Calculated maximum zone-centre phonon frequency without LO shift, electronic permittivity and density for 19 crystals that contain tantalum (PBEsol, the unnamed code). Mean atomic masses were taken from the formulae and are not outputs of the runs.

```
crystal	max. phonon at Γ, no LO shift (cm⁻¹)	electronic relative permittivity	mean atomic mass (u)	density (g/cm³)
Sr2TaAlO6 (Fm-3m)	857.78	4.386	47.9	6.8
ScTaPb2O6 (P2_1/c)	798.35	6.742	73.6	9.3
LaTaO4 (Cmc2_1)	816.74	5.158	64.0	7.9
ScTaO4 (Cmc2_1)	959.74	4.973	48.3	6.4
Mg2TaSb3O12 (Cmm2)	831.27	4.424	43.7	6.4
Li3TaO4 (Pmn2_1)	833.03	3.164	33.2	5.0
YTaO4 (Cmc2_1)	883.81	4.833	55.6	7.1
LiTaO3 (R-3)	777.03	4.179	47.2	7.0
MgTaNbO6 (P-42_1m)	866.85	5.544	43.8	6.4
ScTaPb2O6 (I4/m)	808.91	6.822	73.6	9.3
Li2TaNbO6 (R-3)	888.18	5.860	38.4	6.0
Y2TaNbO8 (C2)	802.48	4.817	48.3	6.6
K3TaO8 (I-42m)	900.09	2.745	35.5	3.9
LuScTa2O8 (I-4m2)	948.28	4.317	59.2	7.3
RbTaO3 (cubic perovskite)	483.75	5.731	62.9	8.0
ScTa3O9 (Pnma)	903.29	5.901	56.3	8.5
LiTa2AgO6 (R3)	900.15	5.875	57.3	8.3
Ta2O5 (C2/c)	943.67	5.664	63.1	8.8
Ba2TaAsO6 (Fm-3m)	774.21	6.184	62.7	7.4
```

Where the electronic permittivity is higher, the density tends to be higher as well. The trend fails for Li2TaNbO6 and LuScTa2O8. Although the electronic permittivity of Li2TaNbO6 is higher (5.860, against 4.317), its density is lower, at 6.0 g/cm³ against 7.3 g/cm³. The electronic permittivity shows no steady trend as one element is swapped for the next down its group (ScTaO4 4.973, YTaO4 4.833, LaTaO4 5.158).